Ran 9 single layers in the unnamed plane-wave code with HSE06+D3(BJ). The table lists the resulting band gap and ionisation energy. Note on geometry. Relaxed earlier with r2SCAN+D3(BJ), a different method.

```
crystal       band gap (eV)  ionisation energy (eV)
Hf2Te3S               0.304                   4.956
TiGeTe6               0.815                   4.998
In2Bi2Sb2Te9          0.727                   5.376
Al2GaTe3              2.391                   5.397
HfTi2Se6              0.495                   5.606
GeBiTe3               1.630                   5.644
Ge3As2P               2.308                   5.867
ScSiSe3               2.175                   6.783
Pt2Sn3S10             2.590                   7.019
```

Trend: higher ionisation energy, larger band gap. It holds for most rows, not all. HfTi2Se6 is an exception with respect to TiGeTe6. Its ionisation energy is higher (5.606 eV against 4.998 eV), but its band gap is smaller (0.495 eV against 0.815 eV).